Calculated values of the maximum atomic spin moment and maximum gap near the Fermi level for 11 point defects in crystals that contain oxygen are collected in the table. The calculations used LAK in VASP. The crystal structures were relaxed beforehand with r2SCAN, a different method from the one used for these values.

```
crystal    crystal structure                                      defect  max. spin moment of an atom (μB)  max. gap near the Fermi level (eV)
Zn2Ni3O8              P6_3mc  Zn vacancy (4-fold site), cell of 25 atoms                             0.458                                0.31
BaSnO3      cubic perovskite                                      25% Au                             0.500                                0.91
Na3SbO4                 P2/c                                     12.5% N                             0.611                                1.72
MgSiO3                  C2/c                  Sb-doped, cell of 60 atoms                             0.235                                2.46
Y2O3                   P-3m1                                     16.7% N                             0.567                                2.63
HfTi2GeO8                 P3                                     4.17% N                             0.603                                2.83
SiO2                   I-42d                   H-doped, cell of 24 atoms                             0.209                                3.48
TiSiO4                 F-43m                  Al-doped, cell of 24 atoms                             0.125                                4.43
ScAlO3                   R32                  Zn-doped, cell of 40 atoms                             0.122                                4.91
Si3GeO8                   C2                  Ga-doped, cell of 24 atoms                             0.172                                5.03
MgO                rock salt                Mg vacancy, cell of 53 atoms                             0.192                                5.90
```

A larger maximum atomic spin moment mostly goes with a smaller maximum gap near the Fermi level in this table. Against this tendency, HfTi2GeO8 with 4.17% N has a larger maximum atomic spin moment than the Zn vacancy in Zn2Ni3O8 (0.603 μB against 0.458 μB) and still a larger maximum gap near the Fermi level (2.83 eV against 0.31 eV). The maximum gap near the Fermi level ranges from 0.31 eV for the Zn vacancy in Zn2Ni3O8 to 5.90 eV for the Mg vacancy in MgO.